Table of volume per atom and density for crystals that contain tin

This entry lists 11 crystals that contain tin together with their volume per atom and density, which I obtained from PBE+rVV10L calculations in VASP. I did not calculate the mean atomic mass. It comes from the chemical formula alone.

<table>
<tr><th>crystal</th><th>structure</th><th>volume per atom (Å³)</th><th>mean atomic mass (u)</th><th>density (g/cm³)</th></tr>
<tr><td>Si2Sn</td><td>P3m1</td><td>24.876</td><td>58</td><td>3.89</td></tr>
<tr><td>Si2GeSnO8</td><td>Cmm2</td><td>9.444</td><td>31</td><td>5.50</td></tr>
<tr><td>SnSe2</td><td>CdI2 type</td><td>26.691</td><td>92</td><td>5.74</td></tr>
<tr><td>SnP</td><td>rock salt</td><td>21.556</td><td>75</td><td>5.77</td></tr>
<tr><td>Sn2TeSe</td><td>Amm2</td><td>29.206</td><td>111</td><td>6.31</td></tr>
<tr><td>SnAs</td><td>rock salt</td><td>24.059</td><td>97</td><td>6.68</td></tr>
<tr><td>BaSnO3</td><td>cubic perovskite</td><td>14.508</td><td>61</td><td>6.96</td></tr>
<tr><td>SnO2</td><td>fluorite</td><td>11.261</td><td>50</td><td>7.41</td></tr>
<tr><td>Ba3Hf2SnO9</td><td>P4/mmm</td><td>14.629</td><td>69</td><td>7.81</td></tr>
<tr><td>TiSnPb2O6</td><td>P4/mmm</td><td>13.069</td><td>68</td><td>8.60</td></tr>
<tr><td>AuSn</td><td>NiAs type</td><td>23.307</td><td>158</td><td>11.25</td></tr>
</table>

I see the volume per atom and the mean atomic mass rising together in most cases: a crystal with a larger volume per atom usually has a higher mean atomic mass. Compare Si2Sn with SnP: the first has the larger volume per atom (24.876 Å³ against 21.556 Å³) and still the lower mean atomic mass (58 u against 75 u). Of all entries, Sn2TeSe comes out with the largest volume per atom (29.206 Å³), while Si2GeSnO8 has the smallest (9.444 Å³). I get a mean volume per atom of 12.582 Å³ for the 5 crystals that contain oxygen and 24.949 Å³ for the remaining ones.